Lattice parameter a and formation energy of crystals of space group P-31c

With UPET, the lattice parameter a and formation energy were computed at the PET-MAD-S 1.6 level for 6 crystals of space group P-31c, which are collected in the following table.

| crystal | a (Å) | formation energy (eV/atom) |
|---|---|---|
| CaLiAlF6 | 4.99 | -3.8833 |
| LiGaPdF6 | 5.04 | -2.3701 |
| CaLiGaF6 | 5.05 | -3.4616 |
| CaLiInF6 | 5.25 | -3.3796 |
| LiGaPdCl6 | 6.10 | -1.1309 |
| Cd2BiAsS6 | 6.61 | -0.3362 |

At the upper end of the range of formation energy lies Cd2BiAsS6 with -0.3362 eV/atom. At the lower end lies CaLiAlF6 with -3.8833 eV/atom. Crystals with a higher formation energy tend to have a larger lattice parameter a as well. Against this tendency, the lattice parameter a of LiGaPdF6 (5.04 Å) is smaller than that of CaLiGaF6 (5.05 Å), even though the formation energy of LiGaPdF6 (-2.3701 eV/atom) is higher than that of CaLiGaF6 (-3.4616 eV/atom). The 3 crystals that contain calcium have a mean formation energy of -3.5748 eV/atom, the remaining ones a mean of -1.2791 eV/atom. The series CaLiAlF6 -3.8833 eV/atom, CaLiGaF6 -3.4616 eV/atom, CaLiInF6 -3.3796 eV/atom differs only in one element, taken from successive periods of the same group. The formation energy becomes larger at every step.